Results for crystals of space group F-43m: elastic constant C11, formation energy, Young's modulus and transverse speed of sound

For 13 crystals of space group F-43m, the elastic constant C11, formation energy, Young's modulus and transverse speed of sound were calculated with SevenNet-l3i5, using SevenNet 0.13.0, and the results are collected in the table.

| crystal | C11 (GPa) | formation energy (eV/atom) | Young's modulus (GPa) | transverse speed of sound (km/s) |
|---|---|---|---|---|
| CaLiAlCu | 62 | -0.0821 | 46 | 2.32 |
| AlW4S8 | 137 | -0.7053 | 87 | 2.11 |
| Cd4SiSnO8 | 168 | -1.4508 | 90 | 2.25 |
| VCr4CuS8 | 133 | -0.7019 | 92 | 2.99 |
| ZnGa4CdO8 | 207 | -1.6945 | 154 | 3.07 |
| NbMnInCo | 170 | -0.0729 | 74 | 1.71 |
| MgAl4CdO8 | 241 | -2.6914 | 198 | 4.19 |
| MoTeBr | 67 | -0.4059 | 42 | 1.56 |
| TiSiO4 | 126 | -2.9049 | 68 | 3.63 |
| MgZnIn4O8 | 194 | -1.7022 | 148 | 3.04 |
| Sc4ZnCdO8 | 194 | -2.8650 | 150 | 3.56 |
| TaWMo2 | 354 | -0.1287 | 134 | 1.84 |
| Na2AlIn | 34 | -0.0310 | 23 | 1.59 |

As a rule, where the formation energy is higher, the transverse speed of sound is lower. The tendency does not hold for CaLiAlCu compared with AlW4S8. With -0.0821 eV/atom its formation energy is higher than the -0.7053 eV/atom of AlW4S8, while its transverse speed of sound of 2.32 km/s is higher than 2.11 km/s.

Likewise, the formation energy of VCr4CuS8 is higher than that of Cd4SiSnO8, with -0.7019 eV/atom against -1.4508 eV/atom, while the transverse speed of sound of VCr4CuS8 is higher, at 2.99 km/s against 2.25 km/s. Averaged over the 6 crystals that contain oxygen, the formation energy is -2.2181 eV/atom, and over the remaining ones it is -0.3040 eV/atom.